# Volume per atom, shear modulus and transverse speed of sound in a set of crystals that contain aluminium

The table below gives the volume per atom, shear modulus and transverse speed of sound of 15 crystals that contain aluminium, calculated with GFN1-xTB in tblite.

\begin{tabular}{lrrr}
\hline
crystal & volume per atom (Å³) & shear modulus (GPa) & transverse speed of sound (km/s) \\
\hline
Ga3AlAs4 (P-43m) & 23.404 & 25 & 2.29 \\
AlGa2As3 (Pm) & 23.167 & 27 & 2.39 \\
AlIn5P6 (P-4m2) & 25.589 & 27 & 2.51 \\
GaAl3As4 (P-43m) & 22.226 & 28 & 2.59 \\
Al3Ga2InAs3P3 (Cm) & 22.568 & 29 & 2.67 \\
AlGa3In2As3P3 (Cm) & 23.530 & 30 & 2.54 \\
Al5InAs2P4 (Cm) & 22.224 & 30 & 3.02 \\
Al4SbAsP2 (I-4) & 22.108 & 31 & 3.02 \\
Al2Ga4As3P3 (P3m1) & 22.626 & 31 & 2.81 \\
Al3As2P (Cmc2\_1) & 21.493 & 32 & 3.07 \\
Al4InP5 (R3m) & 22.475 & 33 & 3.44 \\
Al2AsP (I-42d) & 21.446 & 34 & 3.31 \\
AlGa3In2P6 (C2) & 23.204 & 35 & 2.98 \\
Al4Ga2AsP5 (Cm) & 21.799 & 37 & 3.48 \\
Al4AsP3 (Pm-3m) & 16.954 & 41 & 3.50 \\
\hline
\end{tabular}

Crystals with a higher transverse speed of sound tend to have a smaller volume per atom. For Al4InP5 and Al4SbAsP2, the relation is reversed. The transverse speed of sound of Al4InP5 is higher (3.44 km/s against 3.02 km/s), but its volume per atom is larger (22.475 Å³ against 22.108 Å³). Of the crystals listed, 12 contain arsenic. Their mean volume per atom is 21.962 Å³, compared with 23.756 Å³ for the others.